**A table of niobium vacancies and their defect formation energy, outward shift of the neighbours and maximum shift of a host atom**

Below you will find 14 niobium vacancies, each with its defect formation energy, outward shift of the neighbours and maximum shift of a host atom. These numbers were calculated, not measured: the method is SevenNet-l3i5, and the program is SevenNet 0.13.0.

```
crystal    crystal structure                                      defect  defect formation energy (eV)  mean outward shift of neighbours (Å)  max. shift of a host atom (Å)
TaNbC                   P3m1                Nb vacancy, cell of 26 atoms                           4.2                                  0.09                          0.092
Nb2AlC              P6_3/mmc                Nb vacancy, cell of 31 atoms                           3.7                                  0.05                          0.056
TaNb5N6                 Pmm2  Nb vacancy (site 1 of 3), cell of 23 atoms                           3.4                                  0.10                          0.115
NbMoN2                 P-6m2                Nb vacancy, cell of 35 atoms                           0.1                                  0.05                          0.212
NbAlN2                  R-3m                Nb vacancy, cell of 27 atoms                           0.8                                  0.03                          0.078
Ta2NbCN2                  Pm                Nb vacancy, cell of 35 atoms                           4.5                                  0.07                          0.090
K3TaNb2O9               P4mm  Nb vacancy (site 2 of 2), cell of 29 atoms                          15.9                                  0.11                          0.282
NbGe3                  Pm-3n                Nb vacancy, cell of 31 atoms                           2.0                                  0.08                          0.082
Li2TaNbO6                 R3                Nb vacancy, cell of 39 atoms                          16.4                                  0.23                          0.555
TaNb3P4                   C2  Nb vacancy (site 2 of 2), cell of 31 atoms                           2.9                                 -0.04                          0.064
Nb3Sn                  Pm-3n                Nb vacancy, cell of 31 atoms                           1.7                                  0.02                          0.062
TaNbCo4                F-43m                Nb vacancy, cell of 23 atoms                           2.4                                 -0.04                          0.171
TaNbN2                  Imm2                Nb vacancy, cell of 31 atoms                           3.2                                  0.08                          0.102
LiNbO2              P6_3/mmc                Nb vacancy, cell of 31 atoms                           3.5                                  0.05                          0.159
```

There is a tendency here: a higher defect formation energy usually goes along with a larger outward shift of the neighbours. The Nb vacancy in TaNb3P4 and the Nb vacancy in NbMoN2 go against this. With 2.9 eV, the Nb vacancy in TaNb3P4 has the higher defect formation energy (for the Nb vacancy in NbMoN2 it is 0.1 eV), but the outward shift of the neighbours of the Nb vacancy in TaNb3P4, -0.04 Å, is smaller than that of the Nb vacancy in NbMoN2, 0.05 Å. A further exception shows up when we compare the Nb vacancy in Ta2NbCN2 with the Nb vacancy in TaNb5N6. Even though the Nb vacancy in Ta2NbCN2 has the higher defect formation energy of the two (4.5 eV versus 3.4 eV), the outward shift of the neighbours of the Nb vacancy in Ta2NbCN2 is smaller, with 0.07 Å while the Nb vacancy in TaNb5N6 reaches 0.10 Å. If you take only the 3 crystals that contain oxygen, their defect formation energy averages 11.9 eV, compared with 2.6 eV for the rest. The defect formation energy runs from 0.1 eV for the Nb vacancy in NbMoN2 up to 16.4 eV for the Nb vacancy in Li2TaNbO6. All defects here are neutral, and their energies are for atoms exchanged with the pure elements.